For 11 crystals that contain gold, this entry gives minimum optical phonon frequency and bulk modulus as obtained from PET-OMat-S calculations in UPET.

| crystal | structure | min. optical phonon at Γ (cm⁻¹) | bulk modulus (GPa) |
|---|---|---|---|
| CsKAu2 | P4/mmm | 30.70 | 12.4 |
| K6InAuS4 | R-3 | -79.47 | 15.2 |
| CsNaAu2 | P4/mmm | 36.33 | 15.8 |
| Ce4Cu2AuPd | Pmmm | -43.80 | 64.2 |
| InCuAu2Sn2 | Immm | 22.12 | 74.4 |
| Au3PdSb | P2/m | 21.99 | 74.8 |
| Mn2NiAuAs2 | R3m | 46.48 | 94.8 |
| LaCoAuGe2 | I-4m2 | 65.26 | 97.8 |
| Al4NiAu | Cccm | 52.86 | 108.3 |
| Al5Cu4Au | C2/m | 73.23 | 109.7 |
| Zn6Ni5Au | Pmmm | 83.04 | 141.9 |

The minimum optical phonon frequency and the bulk modulus mostly rise together in this table. CsKAu2 runs against this tendency: its minimum optical phonon frequency of 30.70 cm⁻¹ is higher than that of Ce4Cu2AuPd (-43.80 cm⁻¹), yet its bulk modulus, 12.4 GPa, is lower than the 64.2 GPa of Ce4Cu2AuPd.

The minimum optical phonon frequency ranges from -79.47 cm⁻¹ for K6InAuS4 to 83.04 cm⁻¹ for Zn6Ni5Au. A mean minimum optical phonon frequency of 60.79 cm⁻¹ holds for the 3 crystals that contain nickel. For the remaining crystals it is 15.80 cm⁻¹.

Where a phonon frequency in the table is negative, it should be read as imaginary. The structure in that case is not stable in this form. Whether each of these crystals can actually be made is not shown by such calculations. Some of them exist only on paper.